### Calculated band gap and mean nearest-neighbour distance of films that contain scandium

The table lists the band gap and mean nearest-neighbour distance of 11 films that contain scandium. All values were calculated with PBEsol in Quantum ESPRESSO.

| crystal | crystal structure | film | band gap (eV) | mean nearest-neighbour distance (Å) |
|---|---|---|---|---|
| Sc2SnO5(001) | Cmcm | 5.2 Å | 2.92 | 1.95 |
| Sc3AlN4(010) | C2/m | 4.6 Å | 0.35 | 2.01 |
| Sc2O3(100) | C2/m | 22.6 Å | 3.76 | 2.03 |
| Sc3InN4(010) | C2/m | 6.4 Å | 1.03 | 2.08 |
| Sc3AlInN5(010) | Cm | 4.5 Å | 1.79 | 2.10 |
| Sc2AlIn2N5(100) | C2/m | 18.3 Å | 0.00 | 2.14 |
| Sc5GaN6(010) | C2/m | 4.7 Å | 0.00 | 2.15 |
| ScS(001) | rock salt | 15.4 Å | 0.00 | 2.51 |
| MgSc2V2Cd(100) | Cmmm | 7.6 Å | 0.00 | 2.61 |
| Sc2GeTe3Se(100) | Imm2 | 8.6 Å | 0.37 | 2.68 |
| Sc3Pb(100) | I4/mmm | 6.5 Å | 0.00 | 3.08 |

In most cases, the crystal with the larger mean nearest-neighbour distance has the smaller band gap. Sc2GeTe3Se(100) and Sc2AlIn2N5(100) go against this tendency. The mean nearest-neighbour distance of Sc2GeTe3Se(100) is larger, at 2.68 Å against 2.14 Å. Yet its band gap is larger, at 0.37 eV against 0.00 eV. Sc3AlInN5(010) and Sc3AlN4(010) form another exception. Sc3AlInN5(010) has the larger mean nearest-neighbour distance, at 2.10 Å against 2.01 Å. Yet its band gap is larger, at 1.79 eV against 0.35 eV. Sc3AlN4(010) and Sc2O3(100) have nearly the same mean nearest-neighbour distance, 2.01 Å and 2.03 Å. Their band gap differs clearly, with 0.35 eV against 3.76 eV.